### Table: band gap and effective electron mass of crystals that contain chlorine

Below are 10 crystals that contain chlorine. Their band gap and effective electron mass come from calculations with PBE, run in FLEUR MaX-R8.1. The mean atomic mass is not a calculated result. It follows directly from the formula of each crystal.

| crystal | mean atomic mass (u) | band gap (eV) | electron mass (mₑ) |
|---|---|---|---|
| CsMgCl3 (P6_3/mmc) | 53 | 5.12 | 0.38 |
| Cs2PbCl6 (Fm-3m) | 76 | 1.40 | 0.62 |
| Cs6IClO2 (P-6m2) | 99 | 1.66 | 0.37 |
| NaLiAg8Cl10 (P-1) | 62 | 1.39 | 0.30 |
| YBi2ClO4 (P4/mmm) | 76 | 1.45 | 0.27 |
| KTlCl2 (P-3m1) | 79 | 3.70 | 0.47 |
| LaH2Cl (P6/mmm) | 44 | 1.85 | 0.84 |
| BaSrCl4 (P4/mmm) | 61 | 5.14 | 0.49 |
| Ag3AuCl4 (P-43m) | 83 | 0.73 | 0.25 |
| Ag3Br2Cl (P-3m1) | 86 | 0.73 | 0.21 |

The band gap and the effective electron mass tend to move together. A crystal with a larger band gap usually has a larger effective electron mass as well. Not every pair fits. Compare CsMgCl3 (band gap 5.12 eV, effective electron mass 0.38 mₑ) with Cs2PbCl6 (band gap 1.40 eV, effective electron mass 0.62 mₑ). The band gap is larger for CsMgCl3, and yet the effective electron mass is smaller. Another exception is BaSrCl4 compared with LaH2Cl. BaSrCl4 has the larger band gap, 5.14 eV against 1.85 eV. Yet its effective electron mass is smaller, 0.49 mₑ compared with 0.84 mₑ. Although Cs2PbCl6 and NaLiAg8Cl10 agree closely in band gap (1.40 eV against 1.39 eV), they differ clearly in effective electron mass. The values are 0.62 mₑ and 0.30 mₑ. It helps to look at a subset. Among the crystals, 3 contain silver. Their mean effective electron mass is 0.25 mₑ, against 0.49 mₑ for the remaining ones. The effective electron mass is largest for LaH2Cl (0.84 mₑ) and smallest for Ag3Br2Cl (0.21 mₑ).